# A survey of Young's modulus, elastic constant C44 and elastic constant C13 in crystals that contain sulfur

For 17 crystals that contain sulfur, the Young's modulus, elastic constant C44 and elastic constant C13 were calculated with SevenNet-l3i5, using SevenNet. The results are collected in the table that follows. Mean atomic masses follow from the chemical formulas and are therefore not computed quantities.

| crystal | structure | mean atomic mass (u) | Young's modulus (GPa) | C44 (GPa) | C13 (GPa) |
|---|---|---|---|---|---|
| Li3SbTe3S | R3m | 69.7 | 14 | 6.9 | 7 |
| Nb2S5 | I4/mmm | 49.4 | 24 | 7.9 | 40 |
| Mo4SeS7 | R3m | 57.3 | 27 | 8.1 | 60 |
| Hg2SeS | P6_3mc | 128.1 | 35 | 11.3 | 33 |
| Cd5Se4S | R3m | 91.0 | 39 | 12.5 | 33 |
| Cd5HgSe3S3 | P3m1 | 91.3 | 39 | 12.5 | 35 |
| MgHgS2 | R3m | 72.3 | 41 | 13.6 | 32 |
| GaHgSbS | R3m | 106.0 | 43 | 15.6 | 22 |
| Mg2Hg2SeS3 | P3m1 | 78.1 | 43 | 13.8 | 33 |
| ZnCd2Se2S | I-4m2 | 80.0 | 45 | 23.3 | 44 |
| Sn2SeS3 | R-3m | 68.8 | 45 | 16.8 | 19 |
| CdSnSeS | R3m | 85.5 | 49 | 21.3 | 39 |
| Pb3SeS2 | I4/mmm | 127.4 | 50 | 7.6 | 19 |
| Zr4SeS7 | R3m | 55.7 | 55 | 20.6 | 22 |
| GaTlCu2S4 | I-4 | 66.2 | 58 | 29.1 | 59 |
| Mg4Te2SeS | P4/mmm | 57.9 | 70 | 28.9 | 33 |
| Al3GaS6 | R-3 | 34.3 | 88 | 21.4 | 32 |

Of all the entries, GaTlCu2S4 shows the highest elastic constant C44 and Li3SbTe3S the lowest: 29.1 GPa against 6.9 GPa. Crystals with a higher elastic constant C44 tend, on the whole, to have a higher Young's modulus as well.

The tendency does not hold everywhere. For MgHgS2, the elastic constant C44 is 13.6 GPa, above the 7.6 GPa of Pb3SeS2, but the Young's modulus of MgHgS2, 41 GPa, is lower than that of Pb3SeS2, 50 GPa. A further departure from the trend concerns ZnCd2Se2S and Zr4SeS7. Although the elastic constant C44 of ZnCd2Se2S is higher, at 23.3 GPa compared with 20.6 GPa, its Young's modulus is lower, with 45 GPa against 55 GPa for Zr4SeS7. Similar elastic constants C44 of 21.3 GPa and 21.4 GPa conceal a clear difference in Young's modulus between CdSnSeS and Al3GaS6: 49 GPa compared with 88 GPa. Separating out the 3 crystals that contain gallium gives an average elastic constant C44 of 22.0 GPa for this group and 14.7 GPa for all others.